This table holds density, lattice parameter a and elastic constant C33 of 6 crystals of space group P6_3/mmc that contain antimony. None of it is measured. I calculated everything with PBE in VASP. The mean atomic mass follows from the formula alone.

```
crystal  density (g/cm³)  a (Å)  mean atomic mass (u)  C33 (GPa)
Li3Sb               3.00   4.68                 35.65      73.42
LiBeSb              3.88   4.12                 45.90      34.19
Na3Sb               2.66   5.37                 47.68      46.39
K3Sb                2.25   6.13                 59.76      26.93
NaHgSb              6.28   4.84                115.11      15.88
CsHgSb              5.94   4.96                151.75      24.21
```

Crystals with a higher elastic constant C33 mostly have a lower mean atomic mass. Compare Na3Sb and LiBeSb. The elastic constant C33 of Na3Sb is higher (46.39 GPa against 34.19 GPa), but its mean atomic mass, 47.68 u, is higher than that of LiBeSb, 45.90 u. The elastic constant C33 ranges from 15.88 GPa for NaHgSb to 73.42 GPa for Li3Sb.